The table below lists the density of states near the Fermi level, work function and maximum atomic spin moment of 8 films that contain vanadium, calculated with r2SCAN in the unnamed plane-wave code.

| crystal | crystal structure | film | DOS within 0.2 eV of the Fermi level (states/eV per atom) | work function (eV) | max. spin moment of an atom (μB) |
|---|---|---|---|---|---|
| VPt3(111) | Cu3Au type | 13.6 Å | 0.995 | 5.2 | 1.84 |
| VNi4Si2Ge(100) | – | 9 Å, V at the surface | 0.437 | 4.1 | 2.01 |
| TiVGe4(110) | F222 | 8.5 Å | 0.431 | 4.0 | 1.78 |
| Sr2VO4(001) | I4/mmm | 6.3 Å | 0.371 | 2.0 | 0.77 |
| V4SeO7(110) | – | 13 Å, Se at the surface | 0.341 | 5.6 | 1.20 |
| Zr3VW2C6(11-20) | – | 9 Å, V at the surface | 0.261 | 3.4 | 0.62 |
| HfVO4(010) | Cmmm | 9.9 Å | 0.212 | 5.1 | 1.01 |
| VO2(110) | rutile | 6.4 Å | 0.158 | 5.6 | 0.90 |

The maximum atomic spin moment ranges from 0.62 μB for Zr3VW2C6(11-20) to 2.01 μB for VNi4Si2Ge(100). In most cases, a crystal with a larger maximum atomic spin moment also has a higher density of states near the Fermi level.

Comparing HfVO4(010) with Sr2VO4(001) gives a counterexample. The maximum atomic spin moment is larger for HfVO4(010) (1.01 μB against 0.77 μB), while the density of states near the Fermi level is lower (0.212 states/eV per atom against 0.371 states/eV per atom). The same departure is seen for VO2(110) relative to Zr3VW2C6(11-20). Although VO2(110) has the larger maximum atomic spin moment (0.90 μB against 0.62 μB for Zr3VW2C6(11-20)), its density of states near the Fermi level, 0.158 states/eV per atom, is lower than that of Zr3VW2C6(11-20), which is 0.261 states/eV per atom. Taking the 4 crystals that contain oxygen as a group gives a mean maximum atomic spin moment of 0.97 μB, compared with 1.56 μB for the rest of the table.